Below are the maximum shift of a host atom, gap between filled and empty levels and outward shift of the neighbours of 10 point defects in crystals that contain silicon, all calculated with LDA in GPAW.

| crystal | crystal structure | defect | max. shift of a host atom (Å) | gap between filled and empty levels (eV) | mean outward shift of neighbours (Å) |
|---|---|---|---|---|---|
| Si7Ge | R3m | Ge vacancy, cell of 31 atoms | 0.279 | 0.000 | -0.2 |
| Si2Ge3SnN8 | Pm | N vacancy (site 5 of 8), cell of 27 atoms | 0.069 | 0.000 | 0.0 |
| SiGe2Sn | P-4m2 | Sn-on-Si antisite, cell of 32 atoms | 0.174 | 0.025 | 0.2 |
| SiC | zinc blende | Si-on-C antisite, cell of 54 atoms | 0.241 | 0.557 | 0.2 |
| Si4Ge5Sn | Cm | Sn-on-Ge antisite (site 4 of 5), cell of 30 atoms | 0.134 | 0.273 | 0.1 |
| Si5Ge | C2/m | Ge vacancy, cell of 23 atoms | 0.791 | 0.402 | 0.1 |
| Si2Ge | P3m1 | Ge vacancy (next to 4 Si), cell of 35 atoms | 2.405 | 0.000 | -0.6 |
| SiGe | P3m1 | Ge-on-Si antisite (site 1 of 6), cell of 48 atoms | 0.041 | 0.162 | 0.0 |
| Si5Ge4Sn3 | P3m1 | Ge-on-Sn antisite (site 3 of 3), cell of 36 atoms | 0.136 | 0.000 | -0.1 |
| SiGe4 | C2/m | Si vacancy, cell of 29 atoms | 0.479 | 0.000 | -0.4 |

There is a tendency for a larger outward shift of the neighbours to come with a larger gap between filled and empty levels. Against this, the Sn-on-Si antisite in SiGe2Sn has a larger outward shift of the neighbours than the Sn-on-Ge antisite in Si4Ge5Sn (0.2 Å against 0.1 Å), while its gap between filled and empty levels is smaller: 0.025 eV against 0.273 eV.